# Values of effective hole mass and minimum direct gap obtained for crystals of space group P3m1

Calculations with PBE+D3(BJ) in GPAW gave the effective hole mass and minimum direct gap of 14 crystals of space group P3m1, which are collected in the table below. Prior to these calculations, PBE had been used to relax the crystal structures. The mean atomic mass given in the table was not a result of the calculations but followed from the chemical formula.

```
crystal    mean atomic mass (u)  hole mass (mₑ)  minimum direct gap (eV)
AlB2AsP2                  30.91            0.33                     1.40
GaBP2                     35.62            0.32                     0.96
Be3HgS4                   44.48            0.70                     1.06
MgZnCdS3                  49.71            0.47                     1.69
Mg3HgS4                   50.22            0.49                     1.34
Al2InAsP2                 50.94            0.22                     0.94
MgZnSe2                   61.91            0.34                     1.54
AlIn5P6                   65.58            0.18                     0.77
Zn3HgS4                   65.62            0.43                     0.83
Mg4Te3Se                  69.87            0.52                     1.97
Zn2CdHgS4                 71.50            0.32                     0.71
Cd3HgS4                   83.26            0.23                     0.56
Zn4Te3Se                  90.41            0.21                     0.60
MgZnCdTe3                 97.48            0.23                     0.98
```

The effective hole mass and the minimum direct gap generally rose together: a larger effective hole mass mostly went with a larger minimum direct gap. This tendency did not hold for Be3HgS4 and MgZnCdS3. Although Be3HgS4 had the larger effective hole mass (0.70 mₑ against 0.47 mₑ), its minimum direct gap of 1.06 eV was smaller than the 1.69 eV of MgZnCdS3. The largest effective hole mass in the table was that of Be3HgS4 (0.70 mₑ), and the smallest was that of AlIn5P6 (0.18 mₑ).

Calculations of this type could not tell whether each of the crystals was possible to make, and a number of them existed only on paper.